### Lattice parameter a and minimum direct gap of crystals of space group P6_3mc

Here we list lattice parameter a and minimum direct gap for 9 crystals of space group P6_3mc. The calculations used PBEsol+D3 and were run in SIESTA 5.4.2. Mean atomic mass comes from the chemical formula, not from the calculations.

```
crystal  mean atomic mass (u)  a (Å)  minimum direct gap (eV)
ZnTe                     96.5   4.31                    1.400
CdI2                    122.1   4.19                    2.320
MgI2                     92.7   4.12                    3.781
MgS                      28.2   4.00                    3.457
Ga2InP3                  57.9   3.93                    0.911
ZnS                      48.7   3.78                    2.475
SnS2                     60.9   3.67                    1.203
Ga2InN3                  49.4   3.29                    0.581
SiC                      20.0   3.09                    3.244
```

MgI2 has the largest minimum direct gap in the table, 3.781 eV. Ga2InN3 has the smallest minimum direct gap, 0.581 eV. The lattice parameter a does not follow the minimum direct gap in any clear way in these data.